### Films with (001) faces that contain nitrogen: mean nearest-neighbour distance and density of states near the Fermi level

Here we compare mean nearest-neighbour distance and density of states near the Fermi level for 8 films with (001) faces that contain nitrogen. The values come from calculations with PBE, run in the unnamed code.

```json
[
  {"crystal": "Hf2TiCN2(001)", "crystal structure": "I4/mmm", "film": "6.9 Å", "mean nearest-neighbour distance (Å)": 2.18, "DOS within 0.2 eV of the Fermi level (states/eV per atom)": 0.313},
  {"crystal": "HfN(001)", "crystal structure": "rock salt", "film": "11.3 Å", "mean nearest-neighbour distance (Å)": 2.23, "DOS within 0.2 eV of the Fermi level (states/eV per atom)": 0.325},
  {"crystal": "ZrHfN2(001)", "crystal structure": "Pmmn", "film": "11.0 Å", "mean nearest-neighbour distance (Å)": 2.25, "DOS within 0.2 eV of the Fermi level (states/eV per atom)": 0.358},
  {"crystal": "Ti6CN5(001)", "crystal structure": "Cmmm", "film": "19.2 Å", "mean nearest-neighbour distance (Å)": 2.10, "DOS within 0.2 eV of the Fermi level (states/eV per atom)": 0.384},
  {"crystal": "HfTiN2(001)", "crystal structure": "Pmmn", "film": "10.5 Å", "mean nearest-neighbour distance (Å)": 2.17, "DOS within 0.2 eV of the Fermi level (states/eV per atom)": 0.428},
  {"crystal": "HfVN2(001)", "crystal structure": "Pmmn", "film": "10.2 Å", "mean nearest-neighbour distance (Å)": 2.13, "DOS within 0.2 eV of the Fermi level (states/eV per atom)": 0.529},
  {"crystal": "TiN(001)", "crystal structure": "rock salt", "film": "8.5 Å", "mean nearest-neighbour distance (Å)": 2.04, "DOS within 0.2 eV of the Fermi level (states/eV per atom)": 0.535},
  {"crystal": "Ti2N(001)", "crystal structure": "rutile", "film": "6.1 Å", "mean nearest-neighbour distance (Å)": 1.98, "DOS within 0.2 eV of the Fermi level (states/eV per atom)": 1.073}
]
```

At the top of the range is ZrHfN2(001), with the largest mean nearest-neighbour distance: 2.25 Å. At the bottom is Ti2N(001), with 1.98 Å. There is a tendency here. Crystals with a higher density of states near the Fermi level mostly show a smaller mean nearest-neighbour distance. ZrHfN2(001) goes against this. Its density of states near the Fermi level is higher than that of Hf2TiCN2(001), 0.358 states/eV per atom against 0.313 states/eV per atom. Yet its mean nearest-neighbour distance is larger: 2.25 Å against 2.18 Å.